**Crystals that contain hafnium: formation energies**

What follows is a table of 11 crystals that contain hafnium together with their formation energies. The values are not measured but calculated, using LDA as implemented in Quantum ESPRESSO. The mean atomic mass is listed alongside the calculated values, although it follows simply from the composition given by the formula.

\begin{tabular}{lrr}
\hline
crystal & formation energy (eV/atom) & mean atomic mass (u) \\
\hline
Hf2TiNbO8 (Cmm2) & -3.50 & 52.15 \\
HfTi2CN2 (P-3m1) & -1.79 & 52.37 \\
Sr2HfSnO6 (P4/mmm) & -3.15 & 56.84 \\
HfNb5N6 (R32) & -1.66 & 60.59 \\
HfNb2WN4 (P2/m) & -1.31 & 75.52 \\
Hf2W2N5 (C2/m) & -1.37 & 88.30 \\
Hf2TeSO2 (P2\_1) & -2.52 & 91.44 \\
Hf2CN (C2/m) & -1.49 & 95.75 \\
HfSe2 (CdI2 type) & -1.35 & 112.14 \\
ZrHfPb2 (Pmma) & -0.14 & 171.03 \\
Hf4W3 (Imm2) & 0.29 & 180.78 \\
\hline
\end{tabular}

A tendency can be seen between the two properties, in that a higher formation energy usually comes with a higher mean atomic mass. Compare HfNb2WN4 and Hf2CN. Although the formation energy of HfNb2WN4 is higher (-1.31 eV/atom against -1.49 eV/atom), its mean atomic mass (75.52 u) is lower than the 95.75 u of Hf2CN. Another departure occurs between HfNb5N6 and Hf2TeSO2. Here HfNb5N6 combines the higher formation energy, -1.66 eV/atom as against -2.52 eV/atom, with a mean atomic mass of 60.59 u that is lower than that of Hf2TeSO2 (91.44 u). The highest formation energy in the table belongs to Hf4W3 and the lowest to Hf2TiNbO8, the two values being 0.29 eV/atom and -3.50 eV/atom. Grouping the crystals shows a mean formation energy of -3.06 eV/atom for the 3 that contain oxygen, set against -1.10 eV/atom for all the others.